Below are surface energy and mean nearest-neighbour distance of 9 films with (100) faces, all computed with MACE-MPA-0+D3(BJ) using MACE.

| crystal | crystal structure | film | surface energy (J/m²) | mean nearest-neighbour distance (Å) |
|---|---|---|---|---|
| LiGaO2(100) | Pna2_1 | 8.1 Å | 1.5 | 1.8234 |
| MgSnO2(100) | P4/nmm | 9.3 Å | 0.9 | 2.0568 |
| Mg4ZnO5(100) | C2/m | 8.6 Å | 3.3 | 1.9875 |
| Sr2ZrSnO6(100) | I4/m | 8.7 Å | 1.4 | 2.1309 |
| In2SeS(100) | Pmn2_1 | 6.0 Å | 0.7 | 2.5299 |
| Al4GaAs5(100) | I-4 | 4.5 Å | 1.3 | 2.5682 |
| TiNiGe(100) | Pnma | 12.3 Å | 3.0 | 2.3763 |
| Na5Br2Cl3(100) | C2/m | 4.5 Å | 0.3 | 2.7022 |
| Sr2TaGaO6(100) | I4/m | 11.1 Å | 1.4 | 2.0422 |

With 2.7022 Å, Na5Br2Cl3(100) tops the table in mean nearest-neighbour distance. At the bottom is LiGaO2(100), with 1.8234 Å. Where the mean nearest-neighbour distance is larger, the surface energy is usually lower. Compared with Sr2TaGaO6(100), TiNiGe(100) has a larger mean nearest-neighbour distance (2.3763 Å, 2.0422 Å) and still a higher surface energy (3.0 J/m², 1.4 J/m²).